**Computed maximum gap near the Fermi level and maximum atomic spin moment across point defects in crystals that contain fluorine**

Here you will find 7 point defects in crystals that contain fluorine with their maximum gap near the Fermi level and maximum atomic spin moment, each value calculated using PBEsol as implemented in SIESTA 5.4.2. The crystal structures were relaxed beforehand with PBE, a different method from the one used for the values here.

| crystal | crystal structure | defect | max. gap near the Fermi level (eV) | max. spin moment of an atom (μB) |
|---|---|---|---|---|
| CdPtF6 | R-3 | Ga-doped, cell of 32 atoms | 0.528 | 0.69 |
| AgHF2 | R-3m | F vacancy, cell of 51 atoms | 1.384 | 0.21 |
| Y2P3H6F3 | P321 | H vacancy, cell of 41 atoms | 1.827 | 0.64 |
| LiBiF6 | R-3 | Sn-doped, cell of 32 atoms | 3.016 | 0.15 |
| KBe2BO3F2 | R32 | Be vacancy, cell of 35 atoms | 5.599 | 0.37 |
| CsRbGeF6 | F-43m | Cs vacancy, cell of 35 atoms | 6.034 | 0.05 |
| LiF | rock salt | Li vacancy, cell of 53 atoms | 8.554 | 0.09 |

As a rough rule in this set, the larger the maximum gap near the Fermi level, the smaller the maximum atomic spin moment, with some pairs breaking the pattern. The trend does not hold for the H vacancy in Y2P3H6F3 compared with the F vacancy in AgHF2. Although the H vacancy in Y2P3H6F3 has the larger maximum gap near the Fermi level, 1.827 eV against 1.384 eV, its maximum atomic spin moment of 0.64 μB is larger than the 0.21 μB of the F vacancy in AgHF2. At 8.554 eV, the Li vacancy in LiF tops the table in maximum gap near the Fermi level, while Ga-doped CdPtF6 sits at the bottom with 0.528 eV.